# Outward shift of the neighbours and maximum shift of a host atom of tin vacancies

This table holds calculated values of the outward shift of the neighbours and maximum shift of a host atom for 10 tin vacancies. All calculations used PBE and were run in VASP 6.6.1.

```
crystal	crystal structure	defect	mean outward shift of neighbours (Å)	max. shift of a host atom (Å)
SnSe2	Fd-3m	Sn vacancy, cell of 23 atoms	0.410	0.9
SiGeSn2O8	Immm	Sn vacancy, cell of 23 atoms	0.092	0.1
KSn2Br5	I4/mcm	Sn vacancy, cell of 31 atoms	0.091	1.1
SnPbTeS	R3m	Sn vacancy, cell of 27 atoms	0.079	0.3
CaSn2Pb	P2/m	Sn vacancy (site 1 of 4), cell of 23 atoms	-0.031	0.2
Au5Sn	R32	Sn vacancy, cell of 23 atoms	-0.085	0.1
Si7Sn	P-43m	Sn vacancy, cell of 31 atoms	-0.264	0.3
Si3Ge3Sn2	Pm	Sn vacancy (site 1 of 2), cell of 31 atoms	-0.510	1.3
GeSn	zinc blende	Sn vacancy, cell of 31 atoms	-0.512	0.5
Si5Ge2Sn	R3m	Sn vacancy, cell of 31 atoms	-0.526	0.7
```

For these crystals, knowing the outward shift of the neighbours tells you little about the maximum shift of a host atom. The outward shift of the neighbours barely separates the Sn vacancy in Si3Ge3Sn2 and the Sn vacancy in GeSn, at -0.510 Å and -0.512 Å. The maximum shift of a host atom does: 1.3 Å against 0.5 Å.